Calculated formation energy, Fermi velocity, volume per atom and lattice parameter c for crystals of space group I4mm

For 9 crystals of space group I4mm, the formation energy, Fermi velocity, volume per atom and lattice parameter c were computed at the r2SCAN level with VASP. The values are given in the table.

| crystal | formation energy (eV/atom) | mean Fermi velocity (×10⁵ m/s) | volume per atom (Å³) | c (Å) |
|---|---|---|---|---|
| HfWSi | −0.2195 | 4.5 | 16.7 | 9.002 |
| AlWMo | −0.0831 | 3.7 | 15.5 | 8.836 |
| AlCuAg | −0.0941 | 11.5 | 14.3 | 8.863 |
| CoCuPt | −0.0437 | 4.6 | 12.8 | 10.589 |
| WSiC | 0.5321 | 5.0 | 12.6 | 8.664 |
| MoSiC | 0.4419 | 4.7 | 12.6 | 8.622 |
| CoNiPt | −0.0750 | 4.1 | 12.4 | 10.662 |
| AlNiCu | −0.3574 | 6.7 | 11.8 | 8.380 |
| FeCoNi | −0.0439 | 3.5 | 11.1 | 10.960 |

- The extremes of the Fermi velocity were 11.5 ×10⁵ m/s for AlCuAg and 3.5 ×10⁵ m/s for FeCoNi.
- The data showed a general tendency for the lattice parameter c to be smaller where the Fermi velocity was higher.
- Against this tendency, the Fermi velocity of AlCuAg (11.5 ×10⁵ m/s) exceeded that of MoSiC (4.7 ×10⁵ m/s), while the lattice parameter c of AlCuAg, at 8.863 Å, was larger than that of MoSiC, at 8.622 Å.
- The mean Fermi velocity was 7.6 ×10⁵ m/s among the 3 crystals that contain copper and 4.2 ×10⁵ m/s among the others.